# Table of bulk modulus, shear modulus, elastic constant C11 and mean nearest-neighbour distance for crystals of three elements

This table covers 8 crystals of three elements. Their bulk modulus, shear modulus, elastic constant C11 and mean nearest-neighbour distance were calculated with HSEsol using the unnamed code.

| crystal | structure | bulk modulus (GPa) | shear modulus (GPa) | C11 (GPa) | mean nearest-neighbour distance (Å) |
|---|---|---|---|---|---|
| ZrTaC2 | P-3m1 | 302 | 225.76 | 591.08 | 2.2557 |
| ZrNbC2 | P-3m1 | 293 | 221.76 | 579.87 | 2.2606 |
| Ta6AlNi | Pm-3 | 209 | 84.45 | 390.09 | 2.5981 |
| Y3CdN | Pm-3m | 92 | 70.78 | 181.62 | 2.5891 |
| HfZn3Al3 | R-3m | 89 | 57.20 | 197.63 | 2.7783 |
| SrNiF6 | R-3m | 64 | 26.64 | 83.78 | 1.8597 |
| SrNiCl6 | R-3m | 14 | 8.08 | 11.49 | 2.2885 |
| SrNiBr6 | R-3m | 12 | 6.53 | 11.11 | 2.4511 |

In this set the elastic constant C11 is highest for ZrTaC2 (591.08 GPa) and lowest for SrNiBr6 (11.11 GPa). In most cases, a crystal whose elastic constant C11 is higher also has a higher shear modulus. HfZn3Al3 runs against this tendency: its elastic constant C11 of 197.63 GPa is higher than that of Y3CdN (181.62 GPa), yet its shear modulus, 57.20 GPa, is lower than the 70.78 GPa of Y3CdN. Averaged over the 3 crystals that contain strontium, the elastic constant C11 is 35.46 GPa, against 388.06 GPa for the rest.